This table gives band gap, mean nearest-neighbour distance and density for 9 crystals of space group I-4 that contain sulfur. They were computed in GPAW at the PBEsol level. PBEsol usually underestimates band gaps compared with measurement.

```
crystal    band gap (eV)  mean nearest-neighbour distance (Å)  density (g/cm³)
GaTlCu2S4          0.000                                 2.32              5.5
MgAu2SnS4          0.000                                 2.45              6.0
ZnAg2SnS4          0.370                                 2.38              4.9
ZnAu2SiS4          0.596                                 2.26              6.4
ZnAg2GeS4          0.807                                 2.32              4.8
AlCdSbS4           0.830                                 2.36              3.8
ZnAg2SiS4          1.542                                 2.26              4.5
Li2ZnSnS4          2.146                                 2.36              3.2
Na2SrSiS4          2.444                                 2.41              2.5
```

The density and the band gap tend to move in opposite directions: a higher density usually goes with a smaller band gap. The tendency does not hold for ZnAu2SiS4 and GaTlCu2S4. Although the density of ZnAu2SiS4, 6.4 g/cm³, is higher than that of GaTlCu2S4, 5.5 g/cm³, its band gap of 0.596 eV is larger than the 0.000 eV of GaTlCu2S4.